**Effective electron mass, minimum direct gap, density and effective hole mass for a set of crystals that contain indium**

This table contains the effective electron mass, minimum direct gap, density and effective hole mass of 17 crystals that contain indium. All values were obtained from calculations with LDA in CP2K.

| crystal | structure | electron mass (mₑ) | minimum direct gap (eV) | density (g/cm³) | hole mass (mₑ) |
|---|---|---|---|---|---|
| InB5P3N3 | Amm2 | 0.10 | 0.30 | 3.25 | 0.102 |
| In4Se3S | Cm | 0.07 | 0.33 | 5.52 | 0.118 |
| AlIn3N4 | Pc | 0.09 | 0.54 | 6.42 | 0.292 |
| GaInN2 | Pmc2_1 | 0.08 | 0.56 | 6.73 | 0.208 |
| GaInCdO4 | R3m | 0.15 | 0.64 | 6.83 | 0.888 |
| GaInS2 | P3m1 | 0.14 | 0.82 | 4.56 | 0.253 |
| GaIn2Se3 | C2/m | 0.17 | 1.01 | 6.13 | 0.230 |
| AlGaInP3 | P3m1 | 0.11 | 1.02 | 3.92 | 0.238 |
| Ga2InP3 | I-4m2 | 0.09 | 1.09 | 4.50 | 0.171 |
| KInSe2 | I4/mcm | 0.21 | 1.71 | 4.91 | 0.717 |
| Al3In2BN6 | Cm | 0.29 | 1.83 | 5.14 | 0.682 |
| Sc2AlInN4 | R-3m | 0.51 | 2.01 | 5.65 | 0.636 |
| MgGaInO4 | Imma | 0.26 | 2.13 | 5.63 | 1.306 |
| Sc2AlIn2N5 | R3m | 0.57 | 2.34 | 6.32 | 0.676 |
| ScInN2 | I-42d | 0.49 | 2.44 | 5.37 | 1.569 |
| ScGaIn2O6 | R3 | 0.29 | 2.59 | 6.39 | 1.931 |
| Al2InF9 | P4/mmm | 0.68 | 4.88 | 3.44 | 2.776 |

- Crystals with a larger effective electron mass tend to have a larger minimum direct gap as well, although the relation is not strict.
- The tendency does not hold for GaInCdO4 and Ga2InP3. The effective electron mass is 0.15 mₑ for GaInCdO4 and 0.09 mₑ for Ga2InP3, but the minimum direct gap of GaInCdO4, 0.64 eV, is smaller than the 1.09 eV of Ga2InP3.
- The mean minimum direct gap is 2.34 eV for the 4 crystals that contain scandium and 1.30 eV for those that do not.
- The minimum direct gap ranges from 0.30 eV for InB5P3N3 to 4.88 eV for Al2InF9.